Below are 10 films that contain germanium with their ionisation energy, surface energy and mean nearest-neighbour distance. All values were calculated with PBEsol using VASP 6.6.1.

```
crystal	crystal structure	film	ionisation energy (eV)	surface energy (J/m²)	mean nearest-neighbour distance (Å)
Si2GeN4(010)	P2_1/m	5.9 Å	6.248	2.52	1.692
SiGeN2O(001)	P2_1	9.6 Å	6.516	1.59	1.701
TiGeO4(100)	Pmn2_1	4.4 Å	6.634	2.01	1.768
MgGeN2(11-20)	P3m1	8.0 Å	4.925	1.21	1.856
MgGeO3(100)	C2/m	10.7 Å	6.614	0.91	1.866
GeSnS2(010)	Cm	5.9 Å	4.378	0.41	2.426
Ti2Pt2SiGe(11-20)	R3m	8.3 Å	4.277	2.21	2.470
GeSb2Se4(11-20)	R-3m	7.7 Å	4.778	0.11	2.512
GeTe(11-20)	R3m	6.2 Å	4.795	0.45	2.672
Ge2BiSbTe5(010)	Cm	6.0 Å	4.502	0.15	2.783
```

Of all entries, Si2GeN4(010) has the highest surface energy, at 2.52 J/m², and GeSb2Se4(11-20) the lowest, at 0.11 J/m². On the whole, as mean nearest-neighbour distance rises, surface energy falls, with some departures.

An exception: Ti2Pt2SiGe(11-20), with mean nearest-neighbour distance 2.470 Å, has a surface energy of 2.21 J/m², while MgGeN2(11-20), with mean nearest-neighbour distance 1.856 Å, has 1.21 J/m². So Ti2Pt2SiGe(11-20) has the larger mean nearest-neighbour distance, but its surface energy is higher. The 3 crystals that contain silicon have a mean surface energy of 2.11 J/m², the others one of 0.75 J/m².